Calculated density and mean nearest-neighbour distance for crystals that contain tin

I calculated the density and mean nearest-neighbour distance of 10 crystals that contain tin with PET-MAD-S 1.6, using UPET, and the values are collected in the table below. I added the mean atomic mass for comparison, but it comes straight from the formula rather than from the calculations.

| crystal | structure | mean atomic mass (u) | density (g/cm³) | mean nearest-neighbour distance (Å) |
|---|---|---|---|---|
| AuSn4 | Ccce | 134 | 8.72 | 2.8827 |
| SrSn2As2 | R-3m | 95 | 5.60 | 2.8731 |
| Sn4Se3S | Pmmm | 93 | 5.77 | 2.9716 |
| Sn4Se7S | C2 | 88 | 4.70 | 2.5143 |
| ZnCu2SnSe2S2 | C2 | 67 | 5.16 | 2.3555 |
| Si5Sn3 | Cm | 62 | 4.09 | 2.4768 |
| Ge3Sn3N8 | P-6 | 49 | 5.68 | 1.8957 |
| Ti2SnO6 | C2 | 34 | 3.09 | 1.8197 |
| Si10SnC | Cm | 34 | 2.96 | 2.2310 |
| Li2SnN2 | P-3m1 | 32 | 5.37 | 2.0948 |

The mean nearest-neighbour distance ranges from 1.8197 Å for Ti2SnO6 up to 2.9716 Å for Sn4Se3S. There is a loose tendency for crystals with a higher mean atomic mass to have a larger mean nearest-neighbour distance too. Ge3Sn3N8 and Si10SnC don't fit the trend. Although Ge3Sn3N8 has the higher mean atomic mass (49 u versus 34 u), its mean nearest-neighbour distance is smaller: 1.8957 Å against 2.2310 Å.